## Films that contain oxygen: calculated minimum direct gap, surface energy and electron affinity

Using r2SCAN within the unnamed code, we calculated the minimum direct gap, surface energy and electron affinity of 11 films that contain oxygen. The results are collected in the table.

| crystal | crystal structure | film | minimum direct gap (eV) | surface energy (J/m²) | electron affinity (eV) |
|---|---|---|---|---|---|
| HfGeO4(100) | Cmmm | 13.2 Å | 1.788 | 1.1 | 6.4 |
| CdO(001) | P4_2/mnm | 7.2 Å | 0.895 | 1.1 | 5.0 |
| TiO2(001) | I4_1/amd | 19.4 Å | 2.115 | 1.3 | 4.7 |
| KNa2AsO4(100) | I-42m | 5.7 Å | 4.003 | 0.5 | 2.2 |
| V2Cd2O7(110) | C2/m | 5.5 Å | 3.107 | 0.6 | 4.6 |
| WO3(100) | P4/ncc | 5.2 Å | 3.299 | 0.9 | 5.5 |
| BaSrZn2S2O2(010) | Amm2 | 5.8 Å | 2.444 | 0.8 | 2.5 |
| LaClO(100) | P4/nmm | 6.2 Å | 4.667 | 0.8 | 1.2 |
| CsRbO2(100) | Imm2 | 4.2 Å | 1.465 | 0.3 | 0.5 |
| LaZnPO(101) | P4/nmm | 10.9 Å | 1.330 | 0.9 | 1.6 |
| MgZn4O5(110) | I4/mmm | 4.3 Å | 2.244 | 0.9 | 3.5 |

The surface energy ranges from 0.3 J/m² for CsRbO2(100) to 1.3 J/m² for TiO2(001). A higher surface energy is, for the most part, accompanied by a larger electron affinity. A counterexample is given by LaZnPO(101) and V2Cd2O7(110). With a surface energy of 0.9 J/m², LaZnPO(101) exceeds V2Cd2O7(110) (0.6 J/m²) in this respect, but its electron affinity, 1.6 eV, is smaller than the 4.6 eV found for V2Cd2O7(110).